### Crystals of three elements: calculated density, mean nearest-neighbour distance and formation energy

For 7 crystals of three elements, the density, mean nearest-neighbour distance and formation energy given below were obtained from PBEsol calculations performed with VASP.

| crystal | structure | density (g/cm³) | mean nearest-neighbour distance (Å) | formation energy (eV/atom) |
|---|---|---|---|---|
| Mg2ZnTe3 | P-3m1 | 5.54 | 2.896 | −0.57 |
| MnReS4 | P2/m | 7.06 | 2.248 | −0.56 |
| Al4GaAs5 | R3m | 4.01 | 2.458 | −0.41 |
| Ga2InAs3 | R3 | 5.42 | 2.479 | −0.25 |
| Hg8Te7Se | Pmm2 | 7.89 | 2.781 | −0.15 |
| Ga3Pb2S2 | R-3m | 7.45 | 2.812 | 0.03 |
| CaMnZn2 | P4/nmm | 4.76 | 2.725 | 0.18 |

In the present data, the formation energy gives no reliable indication of the mean nearest-neighbour distance. Comparable values of the formation energy (−0.57 eV/atom for Mg2ZnTe3, −0.56 eV/atom for MnReS4) are accompanied by distinctly different values of the mean nearest-neighbour distance (2.896 Å and 2.248 Å). Among the crystals considered, CaMnZn2 has the highest formation energy (0.18 eV/atom) and Mg2ZnTe3 the lowest (−0.57 eV/atom).